Calculated shear modulus and transverse speed of sound for crystals of space group I4/mmm

Here are 19 crystals of space group I4/mmm with their shear modulus and transverse speed of sound. These values come from MACE-MPA-0 calculations run in MACE 0.3.16.

\begin{tabular}{lrr}
\hline
crystal & shear modulus (GPa) & transverse speed of sound (km/s) \\
\hline
K5Sr2Bi3 & 8.11 & 1.5 \\
PtBi2 & 8.54 & 0.8 \\
SrMnPb2 & 11.82 & 1.3 \\
AgTe2Se & 19.71 & 1.7 \\
Au8Pt & 24.38 & 1.2 \\
Ti2InCu & 41.89 & 2.5 \\
TaNi2Si2 & 45.88 & 2.2 \\
Cu2Ir & 52.32 & 2.0 \\
ZrNb2CN2 & 58.43 & 2.8 \\
Fe5Ni4 & 58.88 & 2.7 \\
Co3Ni2Si10 & 67.64 & 3.7 \\
Fe2NiPt & 78.00 & 2.6 \\
Nb2MoCN2 & 81.08 & 3.2 \\
Ru2MoSi6 & 84.79 & 3.6 \\
Hf2MoSi6 & 89.32 & 3.4 \\
FeCoPt6 & 96.21 & 2.3 \\
TiNb2N3 & 111.76 & 3.9 \\
Cr4Fe3RuN2 & 120.02 & 3.9 \\
Zr2Hf3N5 & 126.82 & 3.4 \\
\hline
\end{tabular}

- On the whole, transverse speed of sound and shear modulus rise together here. Where the transverse speed of sound is higher, the shear modulus is usually higher as well.
- For Co3Ni2Si10 and FeCoPt6, the transverse speed of sound is 3.7 km/s and 2.3 km/s, and the shear modulus is 67.64 GPa and 96.21 GPa. Here the crystal with the higher transverse speed of sound has the lower shear modulus, against the tendency.
- The mean transverse speed of sound is 3.4 km/s for the 5 crystals that contain nitrogen and 2.2 km/s for all the others.